**Poisson's ratio, elastic constant C33 and elastic constant C11 for a set of crystals of space group R3m**

Listed here are 15 crystals of space group R3m together with their Poisson's ratio, elastic constant C33 and elastic constant C11. The calculations used MACE-MPA-0 as implemented in MACE.

```
crystal     Poisson's ratio  C33 (GPa)  C11 (GPa)
AlGaO3                 0.29        341     341.98
Cr3PO7                 0.40        241     155.70
HfTaSiC                0.33        168     290.32
TiGe2SnO6              0.37        101     172.23
Al2NiAg                0.35        201     137.87
YSc2Ga2N5              0.30        353     325.27
HfV4CN4                0.31        447     371.34
TaAlSiC                0.40        230     232.00
GaInO3                 0.31        245     245.37
Al3GaInN5              0.28        386     320.62
HfTi2Nb2N5             0.31        381     444.72
Ta2Nb2SiC3             0.32        307     412.45
ScZn3InO6              0.34        208     203.75
Cd2AgAuSb2             0.43         73      76.03
CoNi3Pd4               0.32        317     287.27
```

Crystals with a higher Poisson's ratio mostly have a lower elastic constant C33. Compare Cr3PO7 with HfTaSiC. Cr3PO7 has the higher Poisson's ratio, 0.40 against 0.33, and still its elastic constant C33 of 241 GPa is higher than the 168 GPa of HfTaSiC. Of all entries, Cd2AgAuSb2 has the highest Poisson's ratio (0.43) and Al3GaInN5 the lowest (0.28).